**Table: density of states near the Fermi level and Fermi velocity of crystals of the WC type**

For 7 crystals of the WC type, the table lists density of states near the Fermi level and Fermi velocity. These are calculated values, obtained with PBEsol in Elk. For the geometries, I used structures that had been relaxed with r2SCAN beforehand. Just to be clear, the mean atomic masses are not computed results but are simply derived from the formulae.

| crystal | DOS within 0.2 eV of the Fermi level (states/eV per atom) | mean Fermi velocity (×10⁵ m/s) | mean atomic mass (u) |
|---|---|---|---|
| TiSe | 0.23 | 2.11 | 63.42 |
| MnCo | 1.30 | 3.15 | 56.94 |
| MnFe | 1.16 | 3.47 | 55.39 |
| NbC | 0.84 | 3.56 | 52.46 |
| WP | 0.39 | 6.68 | 107.41 |
| GeS | 0.30 | 6.77 | 52.34 |
| BP | 0.30 | 14.47 | 20.89 |

I can't see any clear relation between Fermi velocity and density of states near the Fermi level in this table. The density of states near the Fermi level ranges from 0.23 states/eV per atom for TiSe up to 1.30 states/eV per atom for MnCo.